### Summary of transverse speed of sound, density and elastic constant C44 for crystals of space group P4/mmm that contain oxygen

Using MACE with MACE-MPA-0, we calculated the transverse speed of sound, density and elastic constant C44 of 8 crystals of space group P4/mmm that contain oxygen. The table summarizes the values.

```
crystal     transverse speed of sound (km/s)  density (g/cm³)  C44 (GPa)
HfTiPb2O6                               3.08              9.1      79.88
SrHf2SnO6                               3.12              7.7      48.74
Ba2HfRuO6                               3.30              7.6      82.21
Ba3HfSn2O9                              3.45              7.3      84.08
BaHfAl2O6                               3.55              7.1      94.06
WTeO6                                   4.32              6.0      65.55
CsKNb2O6                                4.32              5.4      90.58
Sr2TiNbO6                               4.14              5.3      76.35
```

At the upper end of the density values is HfTiPb2O6, with 9.1 g/cm³. At the lower end is Sr2TiNbO6, with 5.3 g/cm³. In most cases, a higher transverse speed of sound goes together with a lower density. One exception: WTeO6 has a higher transverse speed of sound than Sr2TiNbO6 (4.32 km/s against 4.14 km/s), while the density of WTeO6 is higher (6.0 g/cm³ against 5.3 g/cm³). Averaged over the 5 crystals that contain hafnium, the density is 7.8 g/cm³, compared with 5.6 g/cm³ for the rest.

Not all of these crystals are known to be makeable. Some exist only on paper, and calculations of this kind do not settle the question.